### Crystals of space group P2_1 that contain germanium: formation energy, lattice parameter b and lattice parameter a

This screening covers 7 crystals of space group P2_1 that contain germanium. For each crystal, the formation energy, lattice parameter b and lattice parameter a were computed at the LDA level using SIESTA.

```
crystal	formation energy (eV/atom)	b (Å)	a (Å)
WMoGe2	-0.04	4.9245	4.9267
PdWGe2	-0.11	4.8245	4.9415
IrMoGe2	-0.16	4.8295	4.9190
RuMoGe2	-0.19	4.8475	4.8756
CoPdGe2	-0.24	4.7222	4.7459
CoNiGe2	-0.24	4.5892	4.5785
PdRuGe2	-0.33	4.8480	4.8216
```

In this table, lattice parameter a and formation energy mostly rise together. A few crystals may depart from this. Compare PdRuGe2 with CoNiGe2. The lattice parameter a is 4.8216 Å for PdRuGe2 and 4.5785 Å for CoNiGe2. The formation energy, however, is -0.33 eV/atom for PdRuGe2 and -0.24 eV/atom for CoNiGe2, so that of PdRuGe2 is lower. WMoGe2 and IrMoGe2 have nearly the same lattice parameter a, at 4.9267 Å and 4.9190 Å. Their formation energies differ clearly, at -0.04 eV/atom and -0.16 eV/atom.